For 13 crystals that contain carbon, the mean nearest-neighbour distance, formation energy and density listed here come from calculations with PET-OMAD-S, carried out in UPET. The mean atomic mass does not come from the calculations at all but simply from the composition in the formula.

| crystal | mean atomic mass (u) | mean nearest-neighbour distance (Å) | formation energy (eV/atom) | density (g/cm³) |
|---|---|---|---|---|
| Ti3CN2 (Immm) | 31 | 2.1051 | −1.667 | 5.4 |
| GeSiC2 (C2/m) | 31 | 1.7628 | 0.432 | 4.4 |
| Si3SnC4 (P3m1) | 31 | 1.9108 | 0.114 | 4.5 |
| Si9SnC2 (Cm) | 33 | 2.0979 | 0.346 | 3.3 |
| ZrSi2Ge2C (Cm) | 51 | 2.1012 | 0.106 | 4.8 |
| BaC2 (C2/c) | 54 | 1.8167 | 0.153 | 3.9 |
| TaV2MoCN3 (P3m1) | 54 | 2.0964 | −0.880 | 9.5 |
| Zr2HfCN2 (I4/mmm) | 67 | 2.2747 | −1.686 | 9.3 |
| Zr2Hf2CN3 (I4/mmm) | 74 | 2.2636 | −1.749 | 10.4 |
| Ta2W3C2N3 (P3m1) | 98 | 2.1839 | −0.687 | 15.6 |
| TaMoSnC (Pmm2) | 102 | 2.1881 | 0.884 | 9.5 |
| Hf5NbC3 (P31m) | 113 | 2.2263 | −0.689 | 12.0 |
| Lu3InC (Pm-3m) | 130 | 2.5568 | −0.572 | 10.3 |

The highest density in the table belongs to Ta2W3C2N3, at 15.6 g/cm³, while Si9SnC2 sits at the other end with 3.3 g/cm³. There is a general trend linking the two properties. Crystals whose density is higher mostly have a mean atomic mass that is higher too.

Ti3CN2 and BaC2 go against the tendency: Ti3CN2 has the higher density of the two (5.4 g/cm³ against 3.9 g/cm³), while its mean atomic mass is lower (31 u against 54 u). Why is BaC2 less dense than Ti3CN2 when its atoms are heavier? Because they are packed less tightly, at 22.66 Å³ per atom against 9.46 Å³, and the extra space outweighs the extra mass. Also at odds with the trend are Ta2W3C2N3 and Lu3InC. The density of Ta2W3C2N3 is higher (15.6 g/cm³ against 10.3 g/cm³ for Lu3InC), and yet Lu3InC shows a mean atomic mass of 130 u while that of Ta2W3C2N3 is 98 u, so it is Ta2W3C2N3 whose mean atomic mass is lower. At first sight it seems odd that Lu3InC is the less dense of the two, since its atoms are heavier than those of Ta2W3C2N3. The explanation lies in space: each atom of Lu3InC takes up 21.06 Å³ on average, against 10.42 Å³ for Ta2W3C2N3, and that more than offsets the extra mass. With a density of 10.4 g/cm³ for Zr2Hf2CN3 and 10.3 g/cm³ for Lu3InC, the two crystals are nearly matched, but their mean atomic mass is not, at 74 u and 130 u.